In this section we compare 7 crystals of space group P2/m that contain chlorine. With PBE in GPAW, we calculate their volume per atom, band gap and lattice parameter b, which the table lists. The mean atomic mass does not come from the calculations. It follows directly from the chemical formula.

| crystal | volume per atom (Å³) | mean atomic mass (u) | band gap (eV) | b (Å) |
|---|---|---|---|---|
| Cs5RbCl6 | 36.14 | 80.23 | 5.0 | 4.1644 |
| GaHgS2Cl | 25.07 | 73.98 | 0.6 | 3.5588 |
| GaCdS2Cl | 24.03 | 56.34 | 0.7 | 3.5425 |
| Y4AsClO4 | 17.34 | 53.00 | 0.9 | 3.8475 |
| ZnGaS2Cl | 21.28 | 46.93 | 0.8 | 3.5244 |
| K6BrCl5 | 32.91 | 40.98 | 4.7 | 4.5307 |
| Ti4HCl | 14.32 | 37.99 | 0.0 | 3.0116 |

Of all the crystals here, Cs5RbCl6 shows the largest volume per atom, at 36.14 Å³, while Ti4HCl shows the smallest volume per atom, at 14.32 Å³. As a rule, the table shows a larger volume per atom for crystals whose lattice parameter b is larger. The trend breaks for Y4AsClO4 and GaCdS2Cl. Although the lattice parameter b of Y4AsClO4 is larger (3.8475 Å, compared with 3.5425 Å for GaCdS2Cl), the volume per atom of Y4AsClO4 is smaller (17.34 Å³, compared with 24.03 Å³).

Some of these crystals exist only on paper, and calculations like these do not reveal whether all of them can be made.